Computed values for carbon-doped crystals: substitution energy and density of states near the Fermi level

Calculated substitution energy and density of states near the Fermi level are given for 12 carbon-doped crystals. The calculations were done with r2SCAN in GPAW 26.7.0.

| crystal | crystal structure | defect | substitution energy (eV) | DOS within 0.4 eV of the Fermi level (states/eV per atom) |
|---|---|---|---|---|
| TaMoN | P4/nmm | C-doped, cell of 24 atoms | 1.01 | 0.3 |
| MoP | WC type | C-doped, cell of 36 atoms | 2.34 | 0.4 |
| Hf2S | P6_3/mmc | C-doped, cell of 24 atoms | 2.49 | 0.3 |
| CaN2 | I4/mmm | C-doped, cell of 24 atoms | -0.09 | 0.4 |
| TaNbN | P31m | C-doped, cell of 27 atoms | 1.13 | 0.4 |
| SrN2 | I4/mmm | C-doped, cell of 24 atoms | -0.11 | 0.5 |
| In3As2N | P3m1 | C-doped, cell of 24 atoms | 1.60 | 0.1 |
| In3AsP2 | P-3m1 | C-doped, cell of 24 atoms | 3.53 | 0.4 |
| InB2As2P | P3m1 | C-doped, cell of 24 atoms | 2.95 | 0.1 |
| Nb3B2 | P4/mbm | C-doped, cell of 30 atoms | 0.93 | 0.3 |
| Ba3NaN | P6_3/mmc | C-doped, cell of 30 atoms | 2.68 | 0.7 |
| Ta5NbN6 | Pmm2 | C-doped, cell of 24 atoms | 1.77 | 0.2 |

The substitution energy and the density of states near the Fermi level are not related in any clear way here. Of all entries, the substitution energy of C-doped In3AsP2 is highest (3.53 eV). That of C-doped SrN2 is lowest (-0.11 eV). The crystals that contain phosphorus number 3. A mean substitution energy of 2.94 eV is found for them, against 1.27 eV for the rest.